Computed surface energy and density of states near the Fermi level, films with (110) faces

This data set lists the surface energy and density of states near the Fermi level of 17 films with (110) faces. All values were calculated with PBE in VASP.

```
crystal        crystal structure    film  surface energy (J/m²)  DOS within 0.2 eV of the Fermi level (states/eV per atom)
NaIn(110)              CsCl type  10.7 Å                    0.2                                                      0.490
WAs2(110)                   C2/m   6.2 Å                    1.0                                                      0.656
ZnCu(110)              CsCl type   4.2 Å                    1.0                                                      0.508
ZnRhIrGe(110)              F-43m   6.5 Å                    1.2                                                      0.551
ZrHfCrN3(110)               I4mm   4.5 Å                    1.3                                                      0.408
Ti4CN3(110)               P4/mmm   4.3 Å                    1.4                                                      0.494
HfTiCN(110)               P4/mmm  11.1 Å                    1.4                                                      0.249
HfNbC2(110)               P4/mmm   9.1 Å                    1.5                                                      0.236
TiNiCu(110)                 I4mm   4.4 Å                    1.7                                                      0.908
Fe2CoNi(110)              P4/mmm   8.2 Å                    1.9                                                      0.801
TaNi2(110)                I4/mmm  11.2 Å                    2.1                                                      0.583
Co(110)                      fcc   8.7 Å                    2.4                                                      1.162
Fe(110)                      bcc  16.0 Å                    2.4                                                      1.061
W2MoSi6(110)                Fmmm   3.9 Å                    2.4                                                      0.578
Ni4Mo(110)                  I4/m   8.1 Å                    2.5                                                      1.318
NiRu(110)                 P4/mmm   9.2 Å                    2.5                                                      1.601
Nb4V2C3(110)                C2/m   6.0 Å                    3.0                                                      0.927
```

The values of density of states near the Fermi level span from 0.236 states/eV per atom (HfNbC2(110)) up to 1.601 states/eV per atom (NiRu(110)). As a rule, though not without exception, a higher surface energy is accompanied by a higher density of states near the Fermi level in this set.

The trend does not hold for HfNbC2(110) and WAs2(110). Although HfNbC2(110) has the higher surface energy of the two (1.5 J/m² versus 1.0 J/m²), its density of states near the Fermi level of 0.236 states/eV per atom is lower than that of WAs2(110) (0.656 states/eV per atom). The same holds for HfTiCN(110) compared with ZnCu(110): although the surface energy of HfTiCN(110) (1.4 J/m²) is higher than that of ZnCu(110) (1.0 J/m²), the density of states near the Fermi level of HfTiCN(110) is lower, at 0.249 states/eV per atom against 0.508 states/eV per atom.